**Table of computed minimum direct gap and formation energy for crystals that contain tantalum**

This table gives calculated values of the minimum direct gap and formation energy for 7 crystals that contain tantalum. The calculations used PBEsol and were carried out in GPAW 26.7.0.

\begin{tabular}{lrr}
\hline
crystal & minimum direct gap (eV) & formation energy (eV/atom) \\
\hline
BaTa2O6 (Pbam) & 3.48 & -3.04 \\
Sr2ScTaO6 (C2/c) & 3.44 & -3.28 \\
NaTa3O8 (Pmmn) & 3.13 & -2.74 \\
Li2TaNbO6 (P4mm) & 2.63 & -2.61 \\
K2TaNbO6 (P4/mmm) & 1.94 & -2.67 \\
ScTa2AgO7 (P4/mmm) & 1.65 & -2.29 \\
TaIrO4 (P2\_1/c) & 0.27 & -1.88 \\
\hline
\end{tabular}

The table shows a tendency for the minimum direct gap to decrease as the formation energy increases, such that crystals with a higher formation energy mostly have a smaller minimum direct gap. BaTa2O6 and Sr2ScTaO6 do not follow the tendency. The formation energy is −3.04 eV/atom for BaTa2O6 and −3.28 eV/atom for Sr2ScTaO6, so higher for BaTa2O6, while the minimum direct gap of BaTa2O6 (3.48 eV) is larger than that of Sr2ScTaO6 (3.44 eV). Of all the entries, BaTa2O6 shows the largest minimum direct gap (3.48 eV), while TaIrO4 shows the smallest minimum direct gap (0.27 eV).